### Crystals that contain germanium compared by mean nearest-neighbour distance and formation energy

What follows is a table of 7 crystals that contain germanium, each given with its mean nearest-neighbour distance and formation energy. None of these figures was measured: they come from calculations with PBE, carried out in the unnamed code.

```
crystal,structure,mean nearest-neighbour distance (Å),formation energy (eV/atom)
AlGaGeO5,Pc,1.81,-2.1100
Zr3GeO8,I-42m,1.96,-2.9651
Pd3PtSi2Ge2,Pm,2.47,-0.5080
Ge11Pb,P3m1,2.52,0.0918
Pt2SiGe,Pmm2,2.53,-0.3718
MoSiGe,I4mm,2.63,-0.2898
GeSnTe2,Cm,2.95,-0.1800
```

The spread in mean nearest-neighbour distance is bounded by AlGaGeO5, at 1.81 Å, and GeSnTe2, at 2.95 Å. As a rule, though not without exceptions, the mean nearest-neighbour distance rises with the formation energy. The trend fails for Ge11Pb against MoSiGe: Ge11Pb leads in formation energy (0.0918 eV/atom against -0.2898 eV/atom), but its mean nearest-neighbour distance is smaller (2.52 Å against 2.63 Å).